Lattice parameter a, density and net spin moment per atom, calculated for crystals of space group P4mm that contain copper

The table gives lattice parameter a, density and net spin moment per atom for 12 crystals of space group P4mm that contain copper, calculated with PBE in GPAW 26.7.0.

| crystal | a (Å) | density (g/cm³) | net moment per atom (μB) |
|---|---|---|---|
| CeYCu4Si2Ge2 | 4.08 | 6.8 | 0.041 |
| MnAlCoCu | 2.96 | 6.7 | 1.133 |
| Co2NiCu4Pt | 2.63 | 10.7 | 0.507 |
| TiCoCuRu | 3.07 | 8.6 | 0.276 |
| TiCoCuPd | 3.08 | 8.6 | 0.051 |
| TiCoNiCu | 3.02 | 7.8 | 0.078 |
| VAlCoCu | 2.76 | 6.7 | 0.167 |
| Co2Cu4PtRu | 2.65 | 11.1 | 0.285 |
| Co2Cu4PdPt | 2.68 | 11.0 | 0.497 |
| TiCoCuPt | 3.12 | 11.2 | 0.076 |
| CoNiCuPt | 2.66 | 12.5 | 0.608 |
| Ti2CoCu | 3.08 | 6.5 | 0.192 |

At the ends of the net spin moment per atom range stand CeYCu4Si2Ge2, with 0.041 μB, and MnAlCoCu, with 1.133 μB. Net spin moment per atom and lattice parameter a tend to move in opposite directions in this table. The tendency fails for MnAlCoCu and Co2Cu4PtRu: net spin moment per atom 1.133 μB against 0.285 μB, lattice parameter a 2.96 Å against 2.65 Å. The crystal with the larger net spin moment per atom, MnAlCoCu, has the larger lattice parameter a. The 5 crystals that contain titanium have a mean net spin moment per atom of 0.135 μB, the others one of 0.463 μB.